**Mean nearest-neighbour distance and surface energy for films that contain selenium**

Below are the mean nearest-neighbour distance and surface energy of 10 films that contain selenium. All values were calculated at the PET-MAD-S 1.6 level with UPET.

```
crystal            crystal structure    film  mean nearest-neighbour distance (Å)  surface energy (J/m²)
Pd4Se(001)                   P-42_1c   8.5 Å                                2.455                  1.317
Li2InSbSe4(100)                I-4m2  11.1 Å                                2.658                  0.174
Hg5Te3Se2(11-20)                 R3m   9.2 Å                                2.692                  0.170
Cd3Se2S(100)                    Imm2   4.3 Å                                2.504                  0.332
Pb5Te2Se2S(11-20)                R3m   8.8 Å                                2.865                  0.262
CdPbTeSe(11-20)                  R3m   4.4 Å                                2.722                  0.160
PtTeSe(11-20)                   P3m1   3.9 Å                                2.491                  0.570
PbSe(001)                  rock salt  12.4 Å                                2.833                  0.189
CdSe(110)                zinc blende   6.6 Å                                2.603                  0.398
MgCuSe2(100)                  Pmn2_1   4.0 Å                                2.359                  0.386
```

Of the crystals listed, Pd4Se(001) has the highest surface energy, at 1.317 J/m², while CdPbTeSe(11-20) has the lowest, at 0.160 J/m². There is a general tendency for the surface energy to be lower in crystals whose mean nearest-neighbour distance is larger, with some departures. Compare Pb5Te2Se2S(11-20) with Hg5Te3Se2(11-20). The mean nearest-neighbour distance is 2.865 Å for Pb5Te2Se2S(11-20) and 2.692 Å for Hg5Te3Se2(11-20), so it is larger for Pb5Te2Se2S(11-20), yet the surface energy of Pb5Te2Se2S(11-20), 0.262 J/m², is higher than the 0.170 J/m² of Hg5Te3Se2(11-20). A comparison of PtTeSe(11-20) with MgCuSe2(100) also runs against the trend. With 2.491 Å against 2.359 Å, PtTeSe(11-20) has the larger mean nearest-neighbour distance, but its surface energy of 0.570 J/m² is higher than that of MgCuSe2(100), which is 0.386 J/m².